**Bulk modulus, volume per atom, transverse speed of sound and minimum optical phonon frequency of crystals of space group R3m: calculated values**

The bulk modulus, volume per atom, transverse speed of sound and minimum optical phonon frequency of 18 crystals of space group R3m have been calculated with PET-OMat-S, using UPET. The results are collected in the following table.

| crystal | bulk modulus (GPa) | volume per atom (Å³) | transverse speed of sound (km/s) | min. optical phonon at Γ (cm⁻¹) |
|---|---|---|---|---|
| HfVN2 | 176 | 12.885 | 2.988 | 121.0 |
| TiTaW5Mo | 249 | 16.281 | 2.301 | 114.5 |
| HfWMoC2 | 229 | 12.722 | 3.125 | 93.2 |
| MnCo3Ni | 139 | 10.844 | 3.321 | 91.6 |
| Co3NiRu | 198 | 11.623 | 3.292 | 84.0 |
| AlFeAs2O6 | 90 | 12.544 | 2.715 | 70.2 |
| Hf2Ti2N3 | 202 | 12.072 | 3.083 | 63.4 |
| AlCu3Pt | 150 | 13.366 | 2.362 | 59.8 |
| Al5CoNi | 107 | 14.092 | 2.821 | 59.8 |
| AlCu2Ir | 177 | 13.066 | 1.789 | 59.0 |
| MgCuSe2 | 52 | 23.778 | 1.531 | 49.0 |
| Al2Ga2InP5 | 74 | 21.924 | 3.526 | 48.2 |
| Zn4CdS5 | 65 | 21.323 | 2.645 | 39.9 |
| Ga7Sb2As2P3 | 58 | 24.182 | 2.741 | 31.4 |
| MgCd4SeS4 | 51 | 26.260 | 1.995 | 29.4 |
| AlHgSbSe | 42 | 30.402 | 1.867 | 29.2 |
| AlGaIn3Sb5 | 39 | 33.948 | 1.944 | 22.3 |
| ZnCd4Te4Se | 37 | 33.647 | 1.627 | 21.4 |

The transverse speed of sound ranges from 1.531 km/s for MgCuSe2 to 3.526 km/s for Al2Ga2InP5. Crystals with a higher transverse speed of sound tend to have a smaller volume per atom. One exception is given by Al2Ga2InP5, whose transverse speed of sound (3.526 km/s) is higher than that of AlFeAs2O6 (2.715 km/s) while its volume per atom (21.924 Å³) is larger than that of AlFeAs2O6 (12.544 Å³).